The table below lists the band gap and electron affinity of 6 films with (11-20) faces, calculated with PBE in CP2K. All calculations started from structures that had been relaxed with PBEsol.

| crystal | crystal structure | film | band gap (eV) | electron affinity (eV) |
|---|---|---|---|---|
| BN(11-20) | wurtzite | 7.6 Å | 4.0 | 2.6 |
| Si3Sn(11-20) | P3m1 | 8.0 Å, H-capped | 1.7 | 3.1 |
| HfSiC2(11-20) | R3m | 9.9 Å | 0.8 | 2.9 |
| InBP2(11-20) | R3m | 7.3 Å | 0.6 | 4.4 |
| ZnGeN2(11-20) | P3m1 | 6.4 Å | 0.5 | 4.8 |
| TaPC2(11-20) | R3m | 6.1 Å | 0.1 | 3.8 |

- BN(11-20) came out with the largest band gap, 4.0 eV, while TaPC2(11-20) had the smallest band gap, 0.1 eV.
- As a tendency, a larger band gap went with a smaller electron affinity in this table.
- An exception to this was found in Si3Sn(11-20) compared with HfSiC2(11-20): 1.7 eV against 0.8 eV for the band gap, which is larger for Si3Sn(11-20), but 3.1 eV against 2.9 eV for the electron affinity, which is larger for Si3Sn(11-20).